### Reading a table of crystals that contain phosphorus: minimum direct gap and formation energy

Here 12 crystals that contain phosphorus are set out with their minimum direct gap and formation energy. None of these figures is measured: each was computed with PBE+D3 in GPAW.

```
crystal      structure  minimum direct gap (eV)  formation energy (eV/atom)
Ga4SbAs2P        I-42m                     0.38                      −0.314
Al2SbP           P-4m2                     0.64                      −0.333
Ga3As2P           Imm2                     0.69                      −0.378
GaBPN              R3m                     0.69                      −0.457
Al3SbP2           P3m1                     0.77                      −0.407
Al4SbAs2P           Pm                     0.81                      −0.411
Ga3InP4          P-43m                     1.13                      −0.377
GaP               R-3m                     1.16                      −0.318
GaP        zinc blende                     1.61                      −0.434
AlBPN              R3m                     1.65                      −0.788
AlGa4P5           Imm2                     1.77                      −0.474
SiP2O7          P6_3/m                     5.75                      −2.250
```

The minimum direct gap is largest for SiP2O7 (5.75 eV) and smallest for Ga4SbAs2P (0.38 eV). The minimum direct gap and the formation energy broadly move in opposite directions: the crystals with a larger minimum direct gap are, for the most part, those with a lower formation energy. This does not hold for every pair. Although the minimum direct gap of GaP (R-3m) (1.16 eV) is larger than that of GaBPN (0.69 eV), the formation energy of GaP (R-3m) is higher: −0.318 eV/atom against −0.457 eV/atom.